The maximum zone-centre phonon frequency without LO shift, minimum optical phonon frequency and volume per atom shown for the following 12 crystals of four elements were obtained by calculation, with PET-MAD-S 1.6 as the method and UPET as the code. The mean atomic mass comes from the formula of each crystal rather than from the calculations.

| crystal | max. phonon at Γ, no LO shift (cm⁻¹) | min. optical phonon at Γ (cm⁻¹) | volume per atom (Å³) | mean atomic mass (u) |
|---|---|---|---|---|
| K2SnPbH6 (P4/mmm) | 960.2 | −1006 | 17.274 | 41 |
| YInB2N4 (Pmmm) | 745.9 | −723 | 10.784 | 35 |
| BaAlS2F (P4/mmm) | 305.8 | −128 | 19.028 | 49 |
| AlGa4Sb4N (Cm) | 570.1 | −103 | 24.662 | 81 |
| GaSbAsP (Pm) | 346.2 | 30 | 24.981 | 74 |
| NaY2Zn8In (Pmm2) | 239.2 | 38 | 18.625 | 70 |
| BaGaGeF (P4/nmm) | 262.9 | 54 | 22.257 | 75 |
| SrLi4TeC (R3m) | 513.3 | 63 | 18.053 | 36 |
| TlCuSn2P4 (I-4) | 336.5 | 68 | 23.821 | 79 |
| Li2AlInSe4 (I-4) | 361.4 | 74 | 24.752 | 59 |
| InGaZnO4 (R3m) | 644.8 | 91 | 11.634 | 45 |
| MgGaInO4 (R3m) | 667.9 | 104 | 11.595 | 39 |

The volume per atom is largest for GaSbAsP and smallest for YInB2N4, with values of 24.981 Å³ and 10.784 Å³. On the whole, the mean atomic mass and the volume per atom rise together: a higher mean atomic mass mostly goes with a larger volume per atom.

For BaGaGeF and Li2AlInSe4, the relation is reversed. The mean atomic mass of BaGaGeF is higher (75 u against 59 u), but its volume per atom is smaller (22.257 Å³ against 24.752 Å³). The 5 crystals that contain indium have a mean volume per atom of 15.478 Å³, while the others have a mean of 21.439 Å³.

When reading the phonon frequencies in this table, treat a negative value as an imaginary frequency. It indicates that this form of the structure is not stable.